Point defects in crystals that contain aluminium and their maximum shift of a host atom, defect formation energy and outward shift of the neighbours

Using GPAW at the PBE level, we obtain the maximum shift of a host atom, defect formation energy and outward shift of the neighbours for 16 point defects in crystals that contain aluminium. The table below summarizes them.

```
crystal	crystal structure	defect	max. shift of a host atom (Å)	defect formation energy (eV)	mean outward shift of neighbours (Å)
Al3GaB2As6	Cm	As vacancy (site 2 of 6), cell of 35 atoms	0.5	2.627	-0.41
AlInB2P4	R3m	Al vacancy, cell of 31 atoms	0.4	2.455	-0.27
CsAlBr4	Pnma	Br vacancy (site 2 of 3), cell of 23 atoms	1.0	3.193	-0.16
Al8GaInAs10	Cm	Al vacancy (site 3 of 8), cell of 39 atoms	0.2	3.883	-0.13
AlInCu2Se4	I-4	Cu vacancy (site 2 of 2), cell of 31 atoms	0.1	0.410	-0.09
GaAlAs2	Cm	Al vacancy (site 3 of 3), cell of 23 atoms	0.1	3.626	-0.08
Sc4AlInN6	Cmmm	Al-on-Sc antisite (site 1 of 2), cell of 24 atoms	0.1	1.969	-0.07
Ta3Al5	Pmmm	Al vacancy (site 2 of 4), cell of 31 atoms	0.1	1.467	-0.04
Al2Cd	I4/mmm	Al-on-Cd antisite, cell of 27 atoms	0.0	-0.300	-0.04
AlGa2As3	P3m1	Al-on-Ga antisite (site 2 of 2), cell of 24 atoms	0.0	-0.273	-0.01
Al2Si	CdI2 type	Al-on-Si antisite, cell of 27 atoms	0.1	-0.116	-0.01
Al3Ag	Cu3Au type	Ag-on-Al antisite, cell of 32 atoms	0.0	-0.463	0.00
Al4C3	R-3m	C vacancy (6-fold site), cell of 48 atoms	0.1	2.976	0.04
Al3Cu	P4/mmm	Al-on-Cu antisite, cell of 32 atoms	0.1	0.715	0.04
Ga3AlAs4	Pm-3m	Ga vacancy, cell of 31 atoms	0.1	1.058	0.11
Al2BAs3	P3m1	As-on-Al antisite (site 2 of 2), cell of 24 atoms	0.1	2.230	0.13
```

The maximum shift of a host atom and the defect formation energy largely move together: where the maximum shift of a host atom is larger, the defect formation energy is usually higher too. The Al vacancy in AlInB2P4 and the Al vacancy in GaAlAs2 depart from the trend. With a maximum shift of a host atom of 0.4 Å, the Al vacancy in AlInB2P4 exceeds the Al vacancy in GaAlAs2 (0.1 Å), yet the defect formation energy of the Al vacancy in AlInB2P4, 2.455 eV, is lower than that of the Al vacancy in GaAlAs2, 3.626 eV. For the defect formation energy, the Al vacancy in Al8GaInAs10 marks the upper end of the table at 3.883 eV, and the Ag-on-Al antisite in Al3Ag marks the lower end at -0.463 eV.